Minimum optical phonon frequency, mean nearest-neighbour distance and maximum zone-centre phonon frequency without LO shift of crystals of space group C2/m

This table contains 9 crystals of space group C2/m. Their minimum optical phonon frequency, mean nearest-neighbour distance and maximum zone-centre phonon frequency without LO shift were not taken from experiment but calculated with PBEsol in VASP.

```
crystal	min. optical phonon at Γ (cm⁻¹)	mean nearest-neighbour distance (Å)	max. phonon at Γ, no LO shift (cm⁻¹)
Na2CdSnSe4	60.7	2.7790	204.67
Pd2Pt3	106.4	2.7322	207.37
Al4RuOs	131.8	2.5882	460.02
Sc4InN5	127.6	2.2117	594.10
LiBiO3	79.0	2.1057	560.99
Tl2CuAuO2	41.6	2.0837	622.67
CdCu2SnO4	78.1	1.9118	654.68
ZrSi2GeO8	46.7	1.8285	849.28
Si3GeO8	200.9	1.7796	898.08
```

- Crystals with a higher maximum zone-centre phonon frequency without LO shift tend to have a smaller mean nearest-neighbour distance.
- Against this tendency, the mean nearest-neighbour distance of Sc4InN5 (2.2117 Å) is larger than that of LiBiO3 (2.1057 Å), even though the maximum zone-centre phonon frequency without LO shift of Sc4InN5 (594.10 cm⁻¹) is higher than that of LiBiO3 (560.99 cm⁻¹).
- The mean nearest-neighbour distance ranges from 1.7796 Å for Si3GeO8 to 2.7790 Å for Na2CdSnSe4.

These calculations give no indication of whether every crystal listed can be made. Some of the crystals exist only on paper.